## Calculated density and mean nearest-neighbour distance of crystals that contain oxygen

The table lists the density and mean nearest-neighbour distance of 10 crystals that contain oxygen, as calculated with MACE-MPA-0 in MACE. The column of mean atomic masses is taken from the formulas and does not stem from the calculations.

| crystal | mean atomic mass (u) | density (g/cm³) | mean nearest-neighbour distance (Å) |
|---|---|---|---|
| Zr3SiO8 (P-4m2) | 35.81 | 5.29 | 1.993 |
| Li2BeSiO4 (Pc) | 14.37 | 2.59 | 1.732 |
| Ce4Se3O4 (Amm2) | 78.31 | 6.72 | 2.493 |
| LaInO3 (Pnma) | 60.35 | 6.96 | 2.227 |
| SrLi2TaNbO7 (P4/nmm) | 40.61 | 5.43 | 2.059 |
| Sc2Ge2O7 (C2/c) | 31.56 | 4.08 | 1.822 |
| Sr2HfTiO6 (I4/m) | 49.76 | 6.32 | 2.125 |
| PdPb3O4 (I4/mmm) | 99.00 | 9.79 | 2.278 |
| ZnGa2GeO6 (P4/mmm) | 37.34 | 5.57 | 1.996 |
| Au6SbAsO8 (P23) | 94.16 | 10.07 | 2.043 |

The largest mean nearest-neighbour distance in the table is found for Ce4Se3O4 (2.493 Å), the smallest for Li2BeSiO4 (1.732 Å). Crystals with a larger mean nearest-neighbour distance tend to have a higher mean atomic mass as well. This tendency is not followed by LaInO3 and Au6SbAsO8. Although LaInO3 has the larger mean nearest-neighbour distance (2.227 Å against 2.043 Å), its mean atomic mass is lower (60.35 u against 94.16 u). A close match in the mean nearest-neighbour distance is found between SrLi2TaNbO7 and Au6SbAsO8 (2.059 Å and 2.043 Å). Their mean atomic masses, 40.61 u and 94.16 u, are clearly apart.